### Mean nearest-neighbour distance, elastic constant C12 and maximum zone-centre phonon frequency without LO shift of crystals of four elements

The calculations used MACE-MPA-0 in MACE and cover 13 crystals of four elements. For each, the table gives the mean nearest-neighbour distance, elastic constant C12 and maximum zone-centre phonon frequency without LO shift.

```
crystal       structure  mean nearest-neighbour distance (Å)  C12 (GPa)  max. phonon at Γ, no LO shift (cm⁻¹)
NiPd2MoGe2        P-4m2                                2.502        143                                   243
Ni2Ir5Si2Ge2       P3m1                                2.494        300                                   355
Al5Co2PtRu2        P4mm                                2.540        137                                   357
Co3RuSi3Ge           R3                                2.334        131                                   393
ZnAlPSe             R3m                                2.390         55                                   411
Al3CuP2Se2        P-4m2                                2.395         33                                   424
TiCdSO2          P4/mmm                                2.192         99                                   438
AlGaIn2O4         P-3m1                                2.080         99                                   585
ScInAg2O4         P-3m1                                2.134         60                                   588
TiFe2BiO6            R3                                2.009        104                                   609
YAgPt2O4         I4/mmm                                2.052        169                                   632
Ti2V2WC5           R-3m                                2.121        192                                   677
Ba3Zr2TiO9        P-3m1                                2.232         95                                   749
```

A higher maximum zone-centre phonon frequency without LO shift generally goes with a smaller mean nearest-neighbour distance, although not in every case. Ba3Zr2TiO9 and AlGaIn2O4 run against this tendency. Ba3Zr2TiO9 has the higher maximum zone-centre phonon frequency without LO shift of the two (749 cm⁻¹ against 585 cm⁻¹), yet its mean nearest-neighbour distance is larger (2.232 Å against 2.080 Å).